Distance to the site's neighbours, density of states near the Fermi level and change in volume per atom of point defects in crystals that contain germanium

Below are distance to the site's neighbours, density of states near the Fermi level and change in volume per atom of 15 point defects in crystals that contain germanium. All values come from PBEsol calculations in CP2K.

```
crystal      crystal structure                                                                defect  mean distance to neighbours (Å)  DOS within 0.4 eV of the Fermi level (states/eV per atom)  change in volume (%)
Si5GeC4                     Cm                                             P-doped, cell of 30 atoms                           1.8395                                                       0.13                  −0.6
Ge11Pb                    P3m1                                            Al-doped, cell of 48 atoms                           2.4711                                                       0.12                  −1.6
Ge                        Ia-3                                            As-doped, cell of 32 atoms                           2.5582                                                       0.30                   0.4
SiGe2Sn                   P3m1                                            As-doped, cell of 36 atoms                           2.6345                                                       0.17                   0.2
NiPdSiGe                  Pmm2                                                              12.5% Cu                           2.6650                                                       0.32                   0.6
PdPt3Si2Ge2                 Pm                                                              12.5% Al                           2.6658                                                       0.26                  −0.5
Ge3Sn                      R3m  Sb-doped, +0.5% biaxial strain in the (0001) plane, cell of 28 atoms                           2.7195                                                       0.15                   1.2
Ge5Sn3                      Pm                                                              16.7% Sb                           2.7680                                                       0.25                   1.2
Ca2GeSn                   Amm2                                                              12.5% In                           2.7808                                                       0.44                  −0.2
SiGe4Sn2Pb                  Pm                                                                25% Bi                           2.7996                                                       0.28                   2.1
TiNbGe4                   F222                                                                25% Ta                           2.8091                                                       0.38                  −0.1
ZrTiSi2Ge2                  P2                                                              16.7% Hf                           2.8396                                                       0.35                   0.9
TiGe2                     Fddd                                                                25% Hf                           2.8543                                                       0.38                   2.8
Ti2Si3Ge                  P2/c                                                                25% Nb                           2.8696                                                       0.29                   0.8
GeSnPb2                    R3m                                                                25% Sb                           3.0207                                                       0.27                   3.2
```

The largest change in volume per atom is found for GeSnPb2 with 25% Sb and the smallest change in volume per atom for Al-doped Ge11Pb, at 3.2 % and −1.6 %. Crystals with a larger change in volume per atom mostly have a larger distance to the site's neighbours. NiPdSiGe with 12.5% Cu departs from this. Its change in volume per atom is larger than that of Ca2GeSn with 12.5% In (0.6 % against −0.2 %), yet its distance to the site's neighbours is smaller (2.6650 Å against 2.7808 Å).